Crystals of space group I4/mcm: volume per atom, density, maximum zone-centre phonon frequency without LO shift and minimum optical phonon frequency

Calculations with MACE-MPA-0 in MACE give the volume per atom, density, maximum zone-centre phonon frequency without LO shift and minimum optical phonon frequency of 8 crystals of space group I4/mcm, collected in the table below.

| crystal | volume per atom (Å³) | density (g/cm³) | max. phonon at Γ, no LO shift (cm⁻¹) | min. optical phonon at Γ (cm⁻¹) |
|---|---|---|---|---|
| Na2Hg | 30.8 | 4.44 | 136.3 | 33.5 |
| Na2Au | 26.0 | 5.16 | 152.5 | 54.6 |
| Mg2Ni | 17.4 | 3.42 | 265.4 | 50.9 |
| VCdO3 | 11.3 | 6.21 | 715.1 | -320.9 |
| YAlO3 | 10.3 | 5.27 | 771.5 | -179.7 |
| CaZrO3 | 13.7 | 4.35 | 791.1 | -169.6 |
| AlInO3 | 10.2 | 6.17 | 817.7 | -274.3 |
| LuBiO3 | 15.7 | 9.16 | 844.8 | -307.6 |

- As a rule, the density falls as the minimum optical phonon frequency rises in this table.
- The tendency has exceptions, among them Na2Au and CaZrO3. Although the minimum optical phonon frequency of Na2Au is higher, at 54.6 cm⁻¹ against -169.6 cm⁻¹, its density is higher: 5.16 g/cm³ against 4.35 g/cm³.
- Among the 5 crystals that contain oxygen, the mean density is 6.23 g/cm³. For all the others it is 4.34 g/cm³.
- LuBiO3 tops the list for density with 9.16 g/cm³, while Mg2Ni comes last with 3.42 g/cm³.

Among the phonon frequencies listed, negative values mark imaginary frequencies, and those indicate that the structure is not stable in its present form.